## Worked example: mean nearest-neighbour distance, density of states near the Fermi level and density of crystals that contain tin

Consider the 13 crystals that contain tin in the table below, whose mean nearest-neighbour distance, density of states near the Fermi level and density have been obtained from LDA calculations run in SIESTA 5.4.2. Unlike the other columns, the mean atomic mass needs no calculation of this kind, since it follows from the formula.

| crystal | structure | mean nearest-neighbour distance (Å) | DOS within 0.2 eV of the Fermi level (states/eV per atom) | density (g/cm³) | mean atomic mass (u) |
|---|---|---|---|---|---|
| MgAu2Sn2Pb | R3m | 2.79 | 0.41 | 10.0 | 143.81 |
| PtSnTe4 | P2/m | 2.77 | 0.40 | 8.5 | 137.36 |
| Cd2SnTeSe2 | P3m1 | 2.86 | 0.13 | 7.1 | 104.85 |
| CoNi2Sn6 | I4/mmm | 2.65 | 0.40 | 8.5 | 98.73 |
| NiCuSn | P3m1 | 2.47 | 0.54 | 9.0 | 80.32 |
| MgSn | R-3m | 3.03 | 0.30 | 5.1 | 71.51 |
| Si3Ge3Sn2 | R3m | 2.45 | 0.05 | 4.6 | 67.45 |
| SiSn2O2 | I-4m2 | 2.18 | 0.34 | 5.4 | 59.50 |
| MnCu2SnS4 | I-42m | 2.28 | 0.29 | 4.7 | 53.62 |
| CuSnO2 | I4mm | 2.03 | 0.52 | 5.9 | 53.56 |
| InCuSn2O6 | Pmm2 | 2.02 | 0.28 | 6.2 | 51.18 |
| Si3Sn2C5 | R3m | 1.86 | 0.14 | 4.9 | 38.17 |
| Al4SnC2 | R3m | 2.13 | 0.22 | 4.0 | 35.81 |

The mean nearest-neighbour distance ranges from 1.86 Å for Si3Sn2C5 up to 3.03 Å for MgSn. Broadly speaking, the crystals with a higher mean atomic mass are also those with a larger mean nearest-neighbour distance, though the link is a tendency rather than a rule. A case that runs against it is PtSnTe4, whose mean atomic mass of 137.36 u exceeds the 71.51 u of MgSn, while its mean nearest-neighbour distance of 2.77 Å is smaller than the value for MgSn, 3.03 Å. A second exception appears when InCuSn2O6 is compared with Al4SnC2. InCuSn2O6 has the higher mean atomic mass (51.18 u against 35.81 u), yet its mean nearest-neighbour distance of 2.02 Å is smaller than the 2.13 Å found for Al4SnC2.

With LDA, volumes tend to come out slightly smaller than measured, and densities accordingly slightly too high.